### Lattice parameter c and volume per atom for a set of crystals of space group P-4m2 that contain nitrogen

We consider 7 crystals of space group P-4m2 that contain nitrogen. Their lattice parameter c and volume per atom, given in the table, are results of r2SCAN+rVV10 calculations carried out in VASP.

| crystal | c (Å) | volume per atom (Å³) |
|---|---|---|
| Al2PN | 4.87 | 14.70 |
| Ga2PN | 4.94 | 15.37 |
| B2PN | 4.13 | 8.68 |
| In2AsN | 5.51 | 21.15 |
| In2PN | 5.40 | 20.07 |
| B2AsN | 4.27 | 9.54 |
| ScAlN2 | 4.65 | 12.35 |

Of the crystals in the table, In2AsN has the largest lattice parameter c, at 5.51 Å, and B2PN the smallest, at 4.13 Å. The ranking of the crystals by lattice parameter c agrees in every place with their ranking by volume per atom.